Table of formation energy, Young's modulus and Debye temperature for crystals that contain cobalt

Listed are 18 crystals that contain cobalt with their formation energy, Young's modulus and Debye temperature, as calculated in UPET with PET-OMat-S. The mean atomic mass was derived from the formula alone.

| crystal | structure | formation energy (eV/atom) | Young's modulus (GPa) | mean atomic mass (u) | elastic Debye temperature (K) |
|---|---|---|---|---|---|
| HfCo3 | R-3m | −0.224 | 141.9 | 89 | 306 |
| CoCu | Fd-3m | 0.135 | 186.3 | 61 | 416 |
| Co3Ni3Sn2 | Pmm2 | −0.019 | 141.7 | 74 | 336 |
| Co9Rh | Amm2 | 0.010 | 222.4 | 63 | 455 |
| Co2NiMo2 | I4/mmm | 0.125 | 165.5 | 74 | 360 |
| MnCoNiPt | Pmmm | −0.170 | 227.9 | 92 | 398 |
| Fe2CoPd | Pmmm | 0.001 | 135.7 | 69 | 337 |
| CoPd3Pt4Si8 | Pm | −0.586 | 161.5 | 86 | 340 |
| Nb3Co3SiGe2 | P-62m | −0.473 | 224.4 | 70 | 446 |
| CoPt3Si4 | Cm | −0.642 | 201.0 | 95 | 363 |
| FeCo2Pt3 | C2/m | −0.152 | 233.5 | 126 | 343 |
| Ta4Co7Ni | C2/m | −0.228 | 289.4 | 100 | 419 |
| Co2IrSn3 | Cmmm | −0.126 | 167.4 | 111 | 320 |
| YCoIrSi2 | I-4m2 | −0.961 | 237.3 | 79 | 444 |
| Co6Ir | R-3 | 0.028 | 234.2 | 78 | 421 |
| Mn2Fe3Co | P3m1 | 0.039 | 283.3 | 56 | 543 |
| Al3Co2Ag | P2/m | −0.247 | 154.5 | 51 | 429 |
| Ti4Co3Ni | Im-3m | −0.374 | 106.2 | 53 | 341 |

Of the crystals listed, Ta4Co7Ni had the highest Young's modulus, 289.4 GPa, and Ti4Co3Ni the lowest Young's modulus, 106.2 GPa. In most pairs of crystals, the one with the higher Young's modulus also had the higher Debye temperature.

The comparison of FeCo2Pt3 with Al3Co2Ag ran the other way. With 233.5 GPa against 154.5 GPa, FeCo2Pt3 had the higher Young's modulus, yet its Debye temperature of 343 K was lower than the 429 K of Al3Co2Ag. FeCo2Pt3 and YCoIrSi2 had nearly the same Young's modulus (233.5 GPa and 237.3 GPa) but clearly different Debye temperature: 343 K against 444 K.